Computed density of states near the Fermi level, lattice parameter a and lattice parameter b in crystals of space group C222

Shown below are 10 crystals of space group C222 with their density of states near the Fermi level, lattice parameter a and lattice parameter b. All values were calculated with LDA using VASP 6.6.1.

```
crystal	DOS within 0.2 eV of the Fermi level (states/eV per atom)	a (Å)	b (Å)
Ta2NbAl6	0.722	4.916	8.61
AgAuSn8	0.450	6.430	11.67
Hf2TiSi6	0.385	4.798	8.39
NiAuSn8	0.378	6.342	11.35
AuPdSn8	0.378	6.404	11.44
Ta2NbSi6	0.345	4.748	8.23
NbMo2Si6	0.277	4.653	8.01
TiNb2Si6	0.251	4.722	8.21
NbW2Si6	0.242	4.656	8.01
TiTa2Si6	0.231	4.709	8.19
```

The density of states near the Fermi level ranges from 0.231 states/eV per atom for TiTa2Si6 to 0.722 states/eV per atom for Ta2NbAl6. On the whole, the density of states near the Fermi level and the lattice parameter b rise together: where the density of states near the Fermi level is higher, the lattice parameter b is mostly larger too. One counterexample is Ta2NbAl6, whose density of states near the Fermi level of 0.722 states/eV per atom is higher than that of AuPdSn8 (0.378 states/eV per atom), although its lattice parameter b, 8.61 Å, is smaller than the 11.44 Å of AuPdSn8. On average, the density of states near the Fermi level is 0.288 states/eV per atom for the 6 crystals that contain silicon and 0.482 states/eV per atom for the rest. With 0.385 states/eV per atom and 0.378 states/eV per atom, Hf2TiSi6 and NiAuSn8 are nearly matched in density of states near the Fermi level. In lattice parameter b, however, they differ clearly: 8.39 Å for Hf2TiSi6 and 11.35 Å for NiAuSn8.